For 8 films that contain selenium I ran LDA calculations in CP2K to get the density of states near the Fermi level, surface energy and work function. The values are in the table.

| crystal | crystal structure | film | DOS within 0.2 eV of the Fermi level (states/eV per atom) | surface energy (J/m²) | work function (eV) |
|---|---|---|---|---|---|
| MnSe(001) | rock salt | 10.2 Å | 0.498 | 0.5 | 3.988 |
| ScCoTeSe(11-20) | P3m1 | 3.7 Å | 1.196 | 0.6 | 4.626 |
| GeSb2Te2Se2(10-11) | R-3m | 7.1 Å | 0.363 | 0.4 | 4.816 |
| NiTeSe(11-20) | P3m1 | 7.4 Å | 0.653 | 0.9 | 4.947 |
| Cu2GeSe3(010) | Imm2 | 5.8 Å | 0.233 | 0.5 | 4.969 |
| CuSe2(001) | Pa-3 | 12.1 Å | 0.561 | 0.4 | 5.110 |
| Cd2SeS(110) | P4/mmm | 8.3 Å | 0.169 | 0.5 | 5.268 |
| ScBSe3(100) | I-4m2 | 7.2 Å | 0.150 | 0.5 | 5.696 |

As a rough rule, a higher density of states near the Fermi level comes with a smaller work function in these crystals. NiTeSe(11-20) and MnSe(001) do not fit the trend: density of states near the Fermi level 0.653 states/eV per atom against 0.498 states/eV per atom, yet work function 4.947 eV against 3.988 eV, so the work function of NiTeSe(11-20) is larger. Taking only the 3 crystals that contain tellurium, I get a mean density of states near the Fermi level of 0.737 states/eV per atom. The others give 0.322 states/eV per atom.